Density, band gap, birefringence and electronic permittivity for a set of crystals that contain magnesium

The density, band gap, birefringence and electronic permittivity given here for 6 crystals that contain magnesium are calculated values (PBEsol, the unnamed code).

| crystal | density (g/cm³) | band gap (eV) | birefringence, extraordinary less ordinary index | electronic relative permittivity |
|---|---|---|---|---|
| MgZn3SiSnO8 (R3m) | 5.55 | 1.6 | 0.0233 | 4.332 |
| Mg2AlAgSe4 (I-42m) | 4.13 | 1.7 | -0.0638 | 5.849 |
| MgC2 (P4_2/mnm) | 2.12 | 2.3 | -0.1703 | 4.286 |
| MgSe (NiAs type) | 4.22 | 2.4 | 0.0002 | 6.765 |
| MgZnS2 (P-4m2) | 3.07 | 2.5 | -0.0335 | 5.050 |
| MgSiO3 (R3c) | 3.96 | 5.4 | 0.0060 | 3.399 |

With some exceptions, the crystals with a higher birefringence are also those with a higher density. An exception is MgZnS2: its birefringence is higher than that of Mg2AlAgSe4 (-0.0335 against -0.0638), yet its density is lower (3.07 g/cm³ against 4.13 g/cm³). MgZn3SiSnO8 has the highest density of all entries, 5.55 g/cm³, while MgC2 has the lowest density, 2.12 g/cm³.